# Results for crystals of two elements: c-axis Drude plasma energy and bulk modulus

For 8 crystals of two elements, the c-axis Drude plasma energy and bulk modulus were calculated with PBE in VASP 6.6.1. The results are given below.

| crystal | c-axis Drude plasma energy (eV) | bulk modulus (GPa) |
|---|---|---|
| CuAu (P4/mmm) | 8.148 | 141 |
| HgBi2 (P6/mmm) | 8.101 | 42 |
| ZnNi (P4/mmm) | 7.646 | 148 |
| In3Au (P4/mmm) | 7.569 | 38 |
| MgB2 (P6/mmm) | 6.803 | 149 |
| Al5Ni (P4/mmm) | 6.198 | 96 |
| NiAu (P4/mmm) | 5.772 | 160 |
| Zr2Zn (I4/mmm) | 3.607 | 98 |

- Of the crystals in the table, NiAu has the highest bulk modulus, at 160 GPa, and In3Au has the lowest bulk modulus, at 38 GPa.
- The bulk modulus and the c-axis Drude plasma energy show no clear relation in this table.
- A mean bulk modulus of 135 GPa is found for the 3 crystals that contain nickel. The other crystals average 94 GPa.